## Table of point defects in crystals that contain hafnium with their density of states near the Fermi level, substitution energy, distance to the site's neighbours and change in volume per atom

For 8 point defects in crystals that contain hafnium, the table gives density of states near the Fermi level, substitution energy, distance to the site's neighbours and change in volume per atom. Everything in it was computed with LDA in the unnamed code.

| crystal | crystal structure | defect | DOS within 0.4 eV of the Fermi level (states/eV per atom) | substitution energy (eV) | mean distance to neighbours (Å) | change in volume (%) |
|---|---|---|---|---|---|---|
| ZrHfAs3Se | Cmm2 | P-doped, +3% biaxial strain in the (110) plane, cell of 24 atoms | 0.232 | -0.004 | 2.80 | -0.3 |
| Hf3TaNb2N6 | P3m1 | V-doped, cell of 48 atoms | 0.307 | 1.518 | 2.15 | -1.1 |
| HfAl3 | I4/mmm | Sc-doped, cell of 40 atoms | 0.277 | -0.200 | 2.85 | 0.2 |
| HfB2 | P6/mmm | Nb-doped, cell of 24 atoms | 0.137 | 0.883 | 2.46 | -0.9 |
| Hf4CN2 | I4/mmm | B-doped, cell of 35 atoms | 0.423 | 3.316 | 2.30 | 1.1 |
| ZrHf2Ti2N5 | R3m | Ta-doped, cell of 40 atoms | 0.338 | 1.550 | 2.19 | -0.7 |
| ZrHfC | Pmn2_1 | Y-doped, cell of 24 atoms | 0.692 | 1.072 | 2.38 | 1.6 |
| HfTa2C3 | Immm | B-doped, −1.5% biaxial strain in the (001) plane, cell of 30 atoms | 0.267 | 0.464 | 2.24 | 0.3 |

The substitution energy and the distance to the site's neighbours tend to move in opposite directions here. Where the substitution energy is higher, the distance to the site's neighbours is usually smaller. One exception is B-doped Hf4CN2 compared with V-doped Hf3TaNb2N6: the substitution energy of B-doped Hf4CN2 is higher (3.316 eV against 1.518 eV), but its distance to the site's neighbours is larger, at 2.30 Å against 2.15 Å. The largest distance to the site's neighbours here belongs to Sc-doped HfAl3, at 2.85 Å. The smallest distance to the site's neighbours belongs to V-doped Hf3TaNb2N6, at 2.15 Å. Averaged over the 3 crystals that contain nitrogen, the distance to the site's neighbours is 2.21 Å, compared with 2.55 Å for the others.

The defects are neutral, and their energies refer to atoms exchanged with the pure elements.